# Results for crystals of space group R-3m: maximum zone-centre phonon frequency without LO shift, transverse speed of sound and shear modulus

For 18 crystals of space group R-3m, the table gives the maximum zone-centre phonon frequency without LO shift, transverse speed of sound and shear modulus as we calculate them with LDA, using SIESTA 5.4.2.

```
crystal    max. phonon at Γ, no LO shift (cm⁻¹)  transverse speed of sound (km/s)  shear modulus (GPa)
HgSnS2                                    215.4                              1.36                   14
LiYTe2                                    238.2                              2.13                   25
Ga2TeS                                    170.5                              2.04                   25
CsCd4P3                                   292.0                              2.13                   26
CdPbSe2                                   160.5                              1.92                   30
SrPbSe2                                   149.3                              2.13                   30
Sb                                        141.7                              2.15                   31
InAuO2                                    645.1                              1.80                   32
CaPbSe2                                   207.0                              2.28                   33
MgPbSe2                                   232.9                              2.25                   34
Ag3Au2                                    193.7                              1.54                   34
SrSi2                                     442.3                              3.44                   41
Ge2SeS                                    208.0                              3.18                   53
CuPdO2                                    638.6                              2.61                   54
In2CN                                     508.7                              3.15                   81
Mg2ZnCdO4                                 632.9                              3.98                   95
BaZrN2                                    577.1                              3.81                  101
ZrPbN2                                    559.5                              3.37                  107
```

Crystals with a higher shear modulus mostly have a higher transverse speed of sound as well. Ag3Au2 and LiYTe2 go against this tendency. The shear modulus of Ag3Au2 is higher (34 GPa against 25 GPa), yet its transverse speed of sound is lower (1.54 km/s against 2.13 km/s). Averaged over the 3 crystals that contain nitrogen, the transverse speed of sound is 3.44 km/s, against 2.33 km/s for the remaining crystals.